For 16 crystals of three elements, we calculated the longitudinal speed of sound, elastic constant C11 and transverse speed of sound. The calculations used PET-MAD-S 1.6 and were carried out in UPET 0.3.1.

```json
[
  {"crystal": "HfTi2N3", "structure": "P-3m1", "longitudinal speed of sound (km/s)": 7.14, "C11 (GPa)": 416.75, "transverse speed of sound (km/s)": 4.18},
  {"crystal": "HfVN2", "structure": "P-6m2", "longitudinal speed of sound (km/s)": 7.01, "C11 (GPa)": 525.48, "transverse speed of sound (km/s)": 4.17},
  {"crystal": "HfMo2N3", "structure": "P-6m2", "longitudinal speed of sound (km/s)": 6.91, "C11 (GPa)": 430.05, "transverse speed of sound (km/s)": 3.95},
  {"crystal": "Ta2NbN3", "structure": "P-62c", "longitudinal speed of sound (km/s)": 6.44, "C11 (GPa)": 475.48, "transverse speed of sound (km/s)": 3.76},
  {"crystal": "NaSnN", "structure": "P6_3mc", "longitudinal speed of sound (km/s)": 4.84, "C11 (GPa)": 161.03, "transverse speed of sound (km/s)": 3.08},
  {"crystal": "Ta4SiC3", "structure": "P6_3/mmc", "longitudinal speed of sound (km/s)": 5.24, "C11 (GPa)": 309.92, "transverse speed of sound (km/s)": 2.89},
  {"crystal": "HfZn3Ga3", "structure": "R-3m", "longitudinal speed of sound (km/s)": 4.34, "C11 (GPa)": 167.00, "transverse speed of sound (km/s)": 2.46},
  {"crystal": "AlGa4Sb5", "structure": "R3m", "longitudinal speed of sound (km/s)": 4.06, "C11 (GPa)": 91.96, "transverse speed of sound (km/s)": 2.31},
  {"crystal": "Sr2BiH", "structure": "P4/mmm", "longitudinal speed of sound (km/s)": 3.55, "C11 (GPa)": 57.59, "transverse speed of sound (km/s)": 2.21},
  {"crystal": "K4ZnAs2", "structure": "R-3m", "longitudinal speed of sound (km/s)": 3.49, "C11 (GPa)": 32.67, "transverse speed of sound (km/s)": 1.94},
  {"crystal": "TiZnBr6", "structure": "R-3", "longitudinal speed of sound (km/s)": 3.21, "C11 (GPa)": 43.91, "transverse speed of sound (km/s)": 1.80},
  {"crystal": "Pb5Te4S", "structure": "I4/mmm", "longitudinal speed of sound (km/s)": 2.93, "C11 (GPa)": 67.18, "transverse speed of sound (km/s)": 1.61},
  {"crystal": "AuSbTe2", "structure": "R3m", "longitudinal speed of sound (km/s)": 2.89, "C11 (GPa)": 78.35, "transverse speed of sound (km/s)": 1.51},
  {"crystal": "Hf2AlCu", "structure": "Heusler", "longitudinal speed of sound (km/s)": 3.75, "C11 (GPa)": 175.75, "transverse speed of sound (km/s)": 1.47},
  {"crystal": "Cs2WCl6", "structure": "Fm-3m", "longitudinal speed of sound (km/s)": 2.38, "C11 (GPa)": 20.13, "transverse speed of sound (km/s)": 1.37},
  {"crystal": "Pb4TeSe3", "structure": "R3m", "longitudinal speed of sound (km/s)": 2.11, "C11 (GPa)": 33.61, "transverse speed of sound (km/s)": 1.16}
]
```

Crystals with a higher transverse speed of sound tend to have a higher longitudinal speed of sound as well. The tendency does not hold for TiZnBr6 and Hf2AlCu. Of the two, TiZnBr6 has the higher transverse speed of sound, at 1.80 km/s compared with 1.47 km/s. But its longitudinal speed of sound of 3.21 km/s is lower than the 3.75 km/s of Hf2AlCu. The longitudinal speed of sound is highest for HfTi2N3 (7.14 km/s) and lowest for Pb4TeSe3 (2.11 km/s).